# Maximum atomic spin moments of crystals that contain platinum

I calculated the maximum atomic spin moments of 16 crystals that contain platinum with SCAN, using VASP 6.6.1, and the values are collected in the table below. The structures themselves come from an earlier relaxation with PBE. I added the mean atomic mass for comparison, but it comes straight from the formula rather than from the calculations.

```
crystal,structure,max. spin moment of an atom (μB),mean atomic mass (u)
NiPt,R-3m,1.09,126.9
MnPtTe2,P-3m1,4.02,126.3
Mn6CuPt5,Pmmm,4.11,114.0
Mn6NiPt5,Pmmm,4.09,113.6
Fe5Pt3,Im-3m,3.21,108.1
Co2PdPt,P4/mmm,2.17,104.8
Ni2PdPt,P4/mmm,1.01,104.7
NiCu2Pt,P3m1,1.05,95.2
Ni3Pt,Cu3Au type,0.92,92.8
Ni3Pt,P-6m2,1.05,92.8
MnFeNiPt,Pmmm,3.82,91.1
MnFe2Ni7Pt2,Pmmm,3.85,80.6
Fe2Co2NiPt,P4mm,3.04,80.6
Co2NiCu4Pt,P4mm,2.02,78.2
Fe4Ni2Pt,R-3m,3.10,76.5
Fe7Pt,Cmmm,2.92,73.2
```

Of all the crystals here, Mn6CuPt5 has the largest maximum atomic spin moment, 4.11 μB, and Ni3Pt (Cu3Au type) the smallest maximum atomic spin moment, 0.92 μB. In this table, maximum atomic spin moment does not follow mean atomic mass in any consistent direction.